### Computed effective hole mass and band gap of crystals of four elements

For 8 crystals of four elements, PW91 calculations in SIESTA yield the effective hole mass and band gap shown in the table. We relax all structures with r2SCAN before these calculations.

| crystal | structure | hole mass (mₑ) | band gap (eV) |
|---|---|---|---|
| YScInN3 | I4mm | 0.364 | 0.63 |
| LaHfNO2 | Imma | 0.500 | 2.22 |
| Ba2HfTiO6 | P4/mmm | 1.204 | 1.82 |
| Ba2TiSnO6 | P4/mmm | 1.299 | 1.85 |
| KScSn2O6 | Amm2 | 1.592 | 1.11 |
| KScTi2O6 | Amm2 | 1.614 | 2.40 |
| KScHf2O6 | Amm2 | 1.786 | 3.39 |
| KScZr2O6 | Amm2 | 1.797 | 3.33 |

KScHf2O6 has the largest band gap in the table, at 3.39 eV, and YScInN3 the smallest, at 0.63 eV. In general, where the band gap is larger, the effective hole mass is larger too.

LaHfNO2 and KScSn2O6 go the other way. LaHfNO2 has the larger band gap, 2.22 eV against 1.11 eV, and still its effective hole mass is smaller, 0.500 mₑ against 1.592 mₑ. The band gap increases step by step along KScTi2O6 2.40 eV, KScZr2O6 3.33 eV, KScHf2O6 3.39 eV, where only one element moves down its group.

Measured band gaps are usually larger than those that PW91 gives. These calculations do not establish that every crystal here can be made. Some exist only on paper.